# Calculated ionisation energy, minimum direct gap and electron affinity of films with (11-20) faces

The ionisation energy, minimum direct gap and electron affinity of 15 films with (11-20) faces in this table come from PBEsol calculations in Quantum ESPRESSO.

```
crystal             crystal structure              film  ionisation energy (eV)  minimum direct gap (eV)  electron affinity (eV)
Ge(11-20)                    P6_3/mmc   6.0 Å, H-capped                     5.0                     2.22                     3.1
Si(11-20)                    P6_3/mmc  15.3 Å, H-capped                     4.5                     1.08                     3.7
InAuTe2(11-20)                   P3m1             6.8 Å                     5.1                     0.68                     4.5
Si2Ge(11-20)                    P-3m1   7.8 Å, H-capped                     4.6                     1.11                     3.5
CsRbSnF6(11-20)                  P3m1            12.4 Å                     8.0                     5.05                     3.0
Zn4CdTe2Se3(11-20)                R3m             8.3 Å                     5.5                     1.64                     3.8
Al2Ga3P5(11-20)                   R3m             3.9 Å                     5.8                     2.08                     3.9
AgHF2(11-20)                     R-3m             5.6 Å                     5.9                     2.01                     3.9
Al3GaInP5(11-20)                  R3m             5.9 Å                     5.6                     0.50                     5.1
CuCl(11-20)                  wurtzite             5.6 Å                     5.5                     2.10                     3.4
ScGaN2(11-20)                    R-3m             9.3 Å                     4.1                     1.18                     2.9
MgHgO2(11-20)                    P3m1             8.4 Å                     6.1                     0.94                     5.1
NaBeAs(11-20)                P6_3/mmc             3.8 Å                     4.3                     1.76                     2.7
Cd2TeSe(11-20)                    R3m             6.7 Å                     5.4                     1.40                     4.0
VAlC2(11-20)                   P6_3mc             8.2 Å                     4.6                     0.43                     4.1
```

The electron affinity and the minimum direct gap tend to move in opposite directions: a larger electron affinity mostly comes with a smaller minimum direct gap. Compare Al2Ga3P5(11-20) and ScGaN2(11-20): the electron affinity is larger for Al2Ga3P5(11-20) (3.9 eV, against 2.9 eV), but the minimum direct gap is larger (2.08 eV, against 1.18 eV). AgHF2(11-20) is also an exception. Its electron affinity is larger than that of Si2Ge(11-20) (3.9 eV against 3.5 eV), yet its minimum direct gap is larger (2.01 eV against 1.11 eV). Of all crystals here, CsRbSnF6(11-20) has the largest minimum direct gap and VAlC2(11-20) the smallest.